Mean nearest-neighbour distance and density of crystals of space group I4/mmm

The table lists the mean nearest-neighbour distance and density of 14 crystals of space group I4/mmm, calculated with PBEsol in VASP. The mean atomic mass follows from the chemical formula alone.

```
crystal,mean nearest-neighbour distance (Å),density (g/cm³),mean atomic mass (u)
Pd3Pt,2.743,14.6,128.6
Ti2Ta3,2.801,12.4,127.7
MoSn2,2.880,9.6,111.1
LaGe2,2.558,6.1,94.7
Zn3Te2S,2.569,6.4,80.6
TiMo2,2.679,8.7,79.9
BaS2,2.465,4.1,67.2
Eu2CuO4,2.133,8.1,61.6
CdPb2H6,2.091,8.1,59.2
Sr3Co2Br2O5,2.251,5.4,51.7
ZnGe4S5,2.514,4.6,51.6
Rb2AgPdF6,2.274,5.2,49.9
TiV2N3,2.018,6.1,32.0
Al2Cl5F,2.145,2.3,31.3
```

The values of mean nearest-neighbour distance span from 2.880 Å for MoSn2 down to 2.018 Å for TiV2N3. As a tendency, the mean atomic mass increases with the mean nearest-neighbour distance. An exception appears when ZnGe4S5 is compared with Eu2CuO4. With a mean nearest-neighbour distance of 2.514 Å against 2.133 Å, ZnGe4S5 has the larger mean nearest-neighbour distance, while its mean atomic mass (51.6 u) is lower than that of Eu2CuO4 (61.6 u).